### Crystals of two elements and their mean nearest-neighbour distance and density

For 19 crystals of two elements, the mean nearest-neighbour distance and density were calculated with PET-MAD-S 1.6. The calculations were run in UPET, and the results are collected in the table below.

| crystal | structure | mean nearest-neighbour distance (Å) | density (g/cm³) |
|---|---|---|---|
| AgF | P6_3/mmc | 2.3397 | 5.872 |
| Cu2Ru | I4/mmm | 2.5512 | 10.207 |
| TiNb | CsCl type | 2.8325 | 6.681 |
| YCl3 | ReO3 type | 2.6355 | 2.214 |
| TiAl | CsCl type | 2.7426 | 3.913 |
| Cu3Au | I4/mmm | 2.6424 | 12.244 |
| LiCd | Fd-3m | 2.8876 | 5.346 |
| ZnSe | P6_3mc | 2.4528 | 5.268 |
| ScZn | Fd-3m | 2.8534 | 5.122 |
| GeSn | Imm2 | 2.6212 | 5.460 |
| CuPt | P4/nmm | 2.5612 | 15.873 |
| Si11Sn | C222 | 2.4844 | 3.608 |
| SrC2 | I4/mmm | 1.7610 | 3.232 |
| NiAs2 | Pnnm | 2.3570 | 7.075 |
| InSb | P4/mmm | 3.0480 | 6.864 |
| ScCu2 | I4/mmm | 2.6469 | 6.383 |
| HfTi3 | Imm2 | 2.9345 | 7.103 |
| CaI2 | rutile | 3.1326 | 3.816 |
| ScGe | Cmcm | 2.6879 | 5.110 |

The mean nearest-neighbour distance ranges from 1.7610 Å for SrC2 to 3.1326 Å for CaI2. Knowing the mean nearest-neighbour distance of a crystal in this table says little about its density.